Density and band gap of crystals that contain lithium

Using LDA as implemented in the unnamed plane-wave code, the density and band gap of 9 crystals that contain lithium were calculated. The results are shown below.

| crystal | structure | density (g/cm³) | band gap (eV) |
|---|---|---|---|
| LiAuSb | half-Heusler | 8.805 | 0.000 |
| LiAuSb | P4/nmm | 8.569 | 0.000 |
| Li2VBiO6 | P4/m | 5.688 | 0.000 |
| LiFeTeS | P3m1 | 4.957 | 0.000 |
| LiAlTe2 | Amm2 | 4.798 | 0.000 |
| Li4Fe4TeSe3S4 | P3m1 | 4.449 | 0.000 |
| LiTiPO5 | Pnma | 3.352 | 3.311 |
| LiAlO2 | P6_3/mmc | 2.894 | 4.079 |
| Li8TiO6 | P6_3cm | 2.463 | 4.226 |

Taken as a whole, the table shows a tendency for the band gap to be smaller in crystals whose density is higher. Among these crystals, LiAuSb (half-Heusler) has the highest density, at 8.805 g/cm³, and Li8TiO6 the lowest, at 2.463 g/cm³.

With LDA, the calculated band gaps tend to be smaller than those found by measurement. The calculations say nothing about whether all of these crystals can be made. A number of them are known only in theory.